For 9 films with (110) faces, the surface energy, mean nearest-neighbour distance and band gap were computed with HSE06 in VASP 6.6.1, and the results appear in the table.

| crystal | crystal structure | film | surface energy (J/m²) | mean nearest-neighbour distance (Å) | band gap (eV) |
|---|---|---|---|---|---|
| TlCl(110) | rock salt | 11.2 Å | 0.2 | 3.1244 | 3.0 |
| Pb3TeSe2(110) | P2/m | 7.6 Å | 0.3 | 2.8686 | 1.2 |
| MgZnSe2(110) | I-42d | 8.2 Å | 0.4 | 2.4444 | 3.4 |
| AlInP2(110) | I-42d | 6.0 Å | 0.9 | 2.3780 | 1.4 |
| SnS2(110) | I-42d | 10.1 Å | 0.6 | 2.3437 | 2.7 |
| CdZnS2(110) | I-42d | 6.0 Å | 0.5 | 2.3348 | 3.1 |
| TaNO(110) | P2_1/c | 10.5 Å | 1.8 | 1.9817 | 2.9 |
| Mg3BN3(110) | P4/mmm | 10.9 Å | 0.8 | 1.7417 | 1.5 |
| SiN2(110) | Pa-3 | 7.9 Å | 4.8 | 1.5819 | 1.7 |

No crystal in the table exceeded the mean nearest-neighbour distance of TlCl(110), which came to 3.1244 Å, and none fell below the 1.5819 Å of SiN2(110). The mean nearest-neighbour distance and the surface energy tended to move in opposite directions in this table. The tendency did not hold for AlInP2(110) and CdZnS2(110). Although AlInP2(110) had the larger mean nearest-neighbour distance, 2.3780 Å against 2.3348 Å, its surface energy was higher (0.9 J/m² against 0.5 J/m²).